### Table of effective hole mass and density: crystals that contain titanium

For 16 crystals that contain titanium, the effective hole mass and density were calculated with LDA, using CP2K 2026.2. The values are collected below.

```
crystal         structure  hole mass (mₑ)  density (g/cm³)
ZrTiCo2P2           P-4m2           1.091             6.44
TiAsCl               P3m1           1.556             4.49
TiSnO3               P4mm           0.426             5.75
Cs2TiAg2S4       P4_2/mcm           0.540             4.76
TiNiGe       half-Heusler           0.895             7.05
TiSiO4               Cmmm           1.778             4.36
Sc3Ti2N3O4          I-4m2           0.356             4.30
Ti2Si3C5             P3m1           0.801             3.62
Cs2TiAg2Se4      P4_2/mcm           0.459             5.53
PbTiO3               Amm2           0.423             8.40
TiSiC2               P3m1           0.284             3.71
TiSiC2                R3m           1.360             3.68
TiNiSi       half-Heusler           1.169             5.50
ZrTiGe2O6          P4/mmm           1.502             5.15
Ti3Si4SnS16         I-4m2           0.996             2.95
TiSi4Sn3S16         I-4m2           1.052             3.32
```

Of the crystals in the table, TiSiO4 has the largest effective hole mass, 1.778 mₑ, and TiSiC2 (P3m1) the smallest, 0.284 mₑ. Sorted by density, the crystals show no clear pattern in their effective hole masses.